# Crystals of three elements: calculated densities of states near the Fermi level

For 13 crystals of three elements, we calculated the densities of states near the Fermi level using r2SCAN as implemented in VASP 6.6.1, and the results are collected here. All structures had been relaxed with PBEsol before these calculations. Unlike the other columns, the mean atomic mass follows from the composition.

\begin{tabular}{lrr}
\hline
crystal & mean atomic mass (u) & DOS within 0.2 eV of the Fermi level (states/eV per atom) \\
\hline
FeCoC4 (R-3m) & 27.14 & 0.598 \\
Ca2CuO3 (Immm) & 31.95 & 0.113 \\
Si5Ge3C2 (I-4m2) & 38.23 & 0.062 \\
Ti3Be2Ga (P-3m1) & 38.56 & 0.685 \\
Ti2Si3Ge (C2) & 42.10 & 0.334 \\
MnCo2Si (Heusler) & 50.22 & 0.270 \\
ZrMoN2 (P4/mmm) & 53.80 & 0.611 \\
Zr2Si3Ge (C2) & 56.56 & 0.305 \\
BiFeO3 (R3c) & 62.56 & 0.299 \\
Cd3TeSe2 (I4/mmm) & 103.80 & 0.149 \\
SrHg4S5 (R-3m) & 105.03 & 0.228 \\
Bi3Sb2Te5 (R-3m) & 150.85 & 0.540 \\
AlCuPt6 (P4/mmm) & 157.63 & 0.860 \\
\hline
\end{tabular}

In this table, the mean atomic mass and the density of states near the Fermi level show no clear relation.